The following table contains calculated Poisson's ratio, transverse speed of sound and Young's modulus for 8 crystals that contain tellurium. The calculations were done with PBE in the unnamed plane-wave code.

| crystal | Poisson's ratio | transverse speed of sound (km/s) | Young's modulus (GPa) |
|---|---|---|---|
| CdTe (NiAs type) | 0.423 | 1.0 | 21 |
| Zr4Te3SO4 (R3) | 0.345 | 2.4 | 103 |
| Mg6Te2SeS3 (P31m) | 0.340 | 2.3 | 42 |
| LiInTeO (Pmm2) | 0.336 | 1.6 | 34 |
| Zn3TeS2 (I-4m2) | 0.292 | 2.5 | 73 |
| Sn4Te2SeS5 (Cm) | 0.273 | 1.9 | 43 |
| Sb2Te2S (P2_1/m) | 0.231 | 1.2 | 19 |
| Ge4Te2SeS (P2/m) | 0.192 | 2.7 | 100 |

In general, the transverse speed of sound is higher where the Young's modulus is higher, though not in every case. This does not hold for CdTe and Sb2Te2S. Although the Young's modulus of CdTe is higher (21 GPa compared with 19 GPa), its transverse speed of sound of 1.0 km/s is lower than the 1.2 km/s of Sb2Te2S. Zr4Te3SO4 has the highest Young's modulus in the table, at 103 GPa, while the lowest Young's modulus, 19 GPa, belongs to Sb2Te2S.